Elastic constant C13, volume per atom and maximum zone-centre phonon frequency without LO shift of crystals of space group I-4m2 that contain carbon

The table lists elastic constant C13, volume per atom and maximum zone-centre phonon frequency without LO shift for 20 crystals of space group I-4m2 that contain carbon, calculated with PET-OMat-S in UPET 0.3.1.

```
crystal,C13 (GPa),volume per atom (Å³),"max. phonon at Γ, no LO shift (cm⁻¹)"
Ge2Pb3C,39.47,28.339,386.2
Ge2SnPb2C,39.17,27.347,394.4
Ge2Sn3C,42.78,24.952,419.7
GeSn3C2,57.75,20.388,497.9
Si5C,75.18,16.654,593.4
Si5Ge2C3,115.19,14.134,691.1
ZrMnC,66.05,13.915,703.3
Hf4CN2,113.30,13.566,583.3
NbMnC,72.76,12.612,768.1
Nb4CN2,123.87,12.431,604.5
TaMnC,23.45,12.363,792.5
Ti2V2CN,76.49,12.239,713.6
Ti2Ru2CN,127.42,11.869,600.4
Si4PbC5,105.81,11.839,848.2
Si4SnC5,112.70,11.515,858.2
TiSi2C3,125.85,11.442,792.5
CrMoC,106.08,11.399,782.1
TiSi4C5,121.61,11.049,865.3
Si2GeC3,113.04,11.021,820.8
Si4GeC5,116.10,10.800,891.1
```

On the whole, volume per atom and maximum zone-centre phonon frequency without LO shift move in opposite directions here: where the volume per atom is larger, the maximum zone-centre phonon frequency without LO shift is mostly lower. A departure from this pattern is seen for NbMnC and Ti2Ru2CN. Their volumes per atom are 12.612 Å³ and 11.869 Å³, so NbMnC has the larger volume per atom, but the maximum zone-centre phonon frequencies without LO shift are 768.1 cm⁻¹ and 600.4 cm⁻¹, so the maximum zone-centre phonon frequency without LO shift of NbMnC is higher.

The volume per atom ranges from 10.800 Å³ for Si4GeC5 to 28.339 Å³ for Ge2Pb3C. Separating the table into crystals that contain lead and those that do not gives mean volumes per atom of 22.508 Å³ for the 3 in the first group and 13.668 Å³ for the rest.